The following formation energy and volume per atom of 19 crystals of space group P-6m2 come from calculations I ran in SevenNet 0.13.0 with SevenNet-0.

| crystal | formation energy (eV/atom) | volume per atom (Å³) |
|---|---|---|
| Rh3Ru7 | 0.0489 | 14.114 |
| InCuPCl | 0.0458 | 23.842 |
| Ni3CuSn2 | -0.0587 | 14.520 |
| BeIn2P2S | -0.0644 | 23.092 |
| Ni8SiGe3 | -0.3430 | 11.634 |
| Ni4SiGe | -0.3946 | 11.412 |
| TaRh6Mo | -0.4459 | 14.710 |
| LiFe6P4 | -0.5926 | 11.118 |
| Sc2AgGeN4 | -0.6114 | 13.408 |
| VWN2 | -0.6726 | 9.562 |
| Lu2BeP2S | -1.0459 | 23.449 |
| Al2CO | -1.2415 | 10.683 |
| CuScO2 | -2.0066 | 12.736 |
| Mg2ZnO3 | -2.2587 | 11.489 |
| RbSrCO3F | -2.4656 | 17.285 |
| Mg5ZnO6 | -2.4678 | 11.424 |
| Lu2GaInO6 | -2.7091 | 13.117 |
| La2ScAlO6 | -3.3270 | 14.562 |
| LiLaF4 | -3.4621 | 12.665 |

I see no clear relation between volume per atom and formation energy in this table. At the top end of volume per atom is InCuPCl with 23.842 Å³. At the bottom end is VWN2 with 9.562 Å³.

I find a mean volume per atom of 20.375 Å³ for the 4 crystals that contain phosphorus and of 12.888 Å³ for the remainder. Ni4SiGe and Mg5ZnO6 have nearly the same volume per atom (11.412 Å³ and 11.424 Å³) but clearly different formation energy (-0.3946 eV/atom and -2.4678 eV/atom).